This table holds calculated values of the work function and density of states near the Fermi level for 16 films with (001) faces, obtained with r2SCAN+rVV10 in VASP 6.6.1. Before these calculations, the crystal structures are relaxed with PBE.

```
crystal        crystal structure                     film  work function (eV)  DOS within 0.2 eV of the Fermi level (states/eV per atom)
Ti2Nb5(001)                    –  12 Å, Ti at the surface                3.41                                                      1.230
V2Cl(001)                   C222                   23.0 Å                4.57                                                      1.220
Nb5Fe2(001)                    –  12 Å, Fe at the surface                4.34                                                      1.028
Fe3Ni2(001)                 C2/m                   16.5 Å                4.56                                                      0.801
Ta2NbSi6(001)               C222                    6.6 Å                4.27                                                      0.797
Nb3Mo4(001)                 C2/m                   14.2 Å                3.70                                                      0.745
LaNiSi2(001)                Cmcm                    4.1 Å                3.75                                                      0.683
Fe(001)                      bcc                   21.2 Å                3.84                                                      0.679
WMoC(001)                 P2_1/c                   12.2 Å                4.33                                                      0.567
NiCu4(001)                  C2/m                    5.4 Å                4.53                                                      0.513
RhRuO4(001)               P2_1/c                    7.7 Å                5.61                                                      0.491
Al2Cu(001)                  C2/m                    4.5 Å                4.42                                                      0.430
AlPt(001)                  P2_13                    4.9 Å                4.81                                                      0.365
Zr2TiN3(001)              I4/mmm                   13.5 Å                2.13                                                      0.364
NiB(001)                    Cmcm                   10.4 Å                5.30                                                      0.287
YBi(001)               rock salt                   19.0 Å                4.10                                                      0.087
```

RhRuO4(001) has the largest work function in the table, 5.61 eV, and Zr2TiN3(001) has the smallest, 2.13 eV. In this table, the density of states near the Fermi level does not follow the work function in any clear way. V2Cl(001) and NiCu4(001) have nearly the same work function, 4.57 eV and 4.53 eV, but their density of states near the Fermi level differs clearly: 1.220 states/eV per atom against 0.513 states/eV per atom.